Listed below are 7 crystals with the antifluorite structure that contain phosphorus together with their density of states near the Fermi level and Fermi velocity, as calculated with r2SCAN in VASP 6.6.1. Only the mean atomic mass is not a calculated quantity here. It is determined by the chemical formula.

```
crystal,DOS within 0.2 eV of the Fermi level (states/eV per atom),mean Fermi velocity (×10⁵ m/s),mean atomic mass (u)
Fe2P,1.0,2.97,48
Pt2P,0.9,4.28,140
Ir2P,0.3,10.99,138
Rh2P,0.3,8.98,79
Co2P,0.5,5.59,50
Ni2P,0.8,4.78,49
Ru2P,1.2,4.97,78
```

On the whole, the Fermi velocity is lower in crystals whose density of states near the Fermi level is higher, although not in every case. The tendency breaks down for Ru2P and Pt2P: Ru2P has the higher density of states near the Fermi level of the two (1.2 states/eV per atom against 0.9 states/eV per atom), yet its Fermi velocity (4.97 ×10⁵ m/s) is higher than that of Pt2P (4.28 ×10⁵ m/s).